Computed Young's modulus and bulk modulus of crystals that contain selenium

Calculations with PET-MAD-S 1.6+D3(BJ) in UPET supplied the Young's modulus and bulk modulus shown here for 16 crystals that contain selenium. Values of mean atomic mass follow from the formula alone.

```
crystal	structure	mean atomic mass (u)	Young's modulus (GPa)	bulk modulus (GPa)
Sb2SeSI2	Pmc2_1	101	26.1	20.0
WTeSe	P-6m2	130	62.0	38.6
Bi2Se3	R-3m	131	48.4	34.1
Cd6TeSe2S3	Cm	88	38.8	53.5
BeCdSeS	P3m1	58	66.7	64.0
Al8Te3Se3S2	Pm	56	39.5	27.4
Ga12Te9Se2S	P31m	91	43.5	27.7
MgZn4Se2S3	R3m	54	75.1	68.0
Zn2TeSe	P3m1	84	67.7	55.5
ZnHgTeSe	R3m	118	46.3	47.8
Ca3Se2S	P3m1	52	85.0	53.2
In8Te2Se3S3	Pm	94	36.7	27.3
AlGa2InSe4	P3m1	75	49.5	34.0
Bi4Te3SeS2	Cm	136	50.2	32.7
In2TeSe	R3m	109	36.6	26.8
GaInSe2	P6_3mc	86	43.0	30.3
```

At 85.0 GPa, the Young's modulus of Ca3Se2S is the highest listed. Sb2SeSI2 sits at the other end with 26.1 GPa. As a rule, though not always, the entries with a higher bulk modulus also show a higher Young's modulus. Cd6TeSe2S3 and Bi4Te3SeS2 run against this tendency: Cd6TeSe2S3 has the higher bulk modulus of the two (53.5 GPa against 32.7 GPa), yet its Young's modulus is lower (38.8 GPa against 50.2 GPa). Splitting the table, the 3 crystals that contain zinc average 63.0 GPa in Young's modulus, while the others average 48.2 GPa. Cd6TeSe2S3 and Ca3Se2S have nearly the same bulk modulus (53.5 GPa and 53.2 GPa) but clearly different Young's modulus: 38.8 GPa against 85.0 GPa.

Not all of these crystals need be makeable, and calculations of this kind do not decide that. Some exist only on paper.